## Numerical results for crystals of two elements: density and volume per atom

Listed below are 10 crystals of two elements with their density and volume per atom, calculated in VASP 6.6.1 at the PBEsol level. The mean atomic mass follows from the chemical formula and is not a result of the calculations.

| crystal | mean atomic mass (u) | density (g/cm³) | volume per atom (Å³) |
|---|---|---|---|
| TiB2 (P6mm) | 23 | 4.6 | 8.4 |
| ZnO (Cmc2_1) | 41 | 5.7 | 11.8 |
| TiAu (WC type) | 122 | 12.3 | 16.5 |
| VSe2 (CdI2 type) | 70 | 6.0 | 19.1 |
| BaSi2 (CdI2 type) | 64 | 4.3 | 24.7 |
| NaI (P2_13) | 75 | 3.8 | 32.8 |
| K3Pd (Cu3Au type) | 56 | 2.5 | 37.0 |
| CsI (rock salt) | 130 | 3.9 | 55.9 |
| KI (zinc blende) | 83 | 2.3 | 60.8 |
| K3Ba (Fm-3m) | 64 | 1.5 | 68.9 |

Of all entries, TiAu has the highest density (12.3 g/cm³) and K3Ba the lowest density (1.5 g/cm³). Crystals with a higher density tend to have a smaller volume per atom.

The tendency does not hold for TiAu compared with TiB2. Although the density of TiAu is higher, at 12.3 g/cm³ against 4.6 g/cm³, its volume per atom of 16.5 Å³ is larger than the 8.4 Å³ of TiB2. The higher density of TiAu comes from its heavier atoms: the mean atomic mass is 122 u, compared with 23 u for TiB2. This outweighs the larger volume per atom of TiAu. A mean density of 2.1 g/cm³ is found for the 3 crystals that contain potassium, compared with 5.8 g/cm³ for the rest.